Below are 8 crystals of space group P4/mmm. For each one, unnamed-code calculations at the PBEsol level give the maximum zone-centre phonon frequency without LO shift and formation energy shown.

| crystal | max. phonon at Γ, no LO shift (cm⁻¹) | formation energy (eV/atom) |
|---|---|---|
| MnFe3 | 296 | 0.043 |
| Ti2RuMo | 330 | −0.418 |
| InAuPd2 | 187 | −0.456 |
| AlGaRu2 | 326 | −0.475 |
| NbAl5Co4 | 411 | −0.555 |
| TiTaNb2C4 | 618 | −0.750 |
| ZnFeO2 | 369 | −1.041 |
| ZrHfPb2O6 | 758 | −2.507 |

As the formation energy rises, the maximum zone-centre phonon frequency without LO shift tends to fall. The tendency breaks for MnFe3 and InAuPd2. With 0.043 eV/atom against −0.456 eV/atom, the formation energy of MnFe3 is higher, yet its maximum zone-centre phonon frequency without LO shift (296 cm⁻¹) is higher than that of InAuPd2 (187 cm⁻¹). ZrHfPb2O6 has the highest maximum zone-centre phonon frequency without LO shift in the table, 758 cm⁻¹, and InAuPd2 has the lowest, 187 cm⁻¹.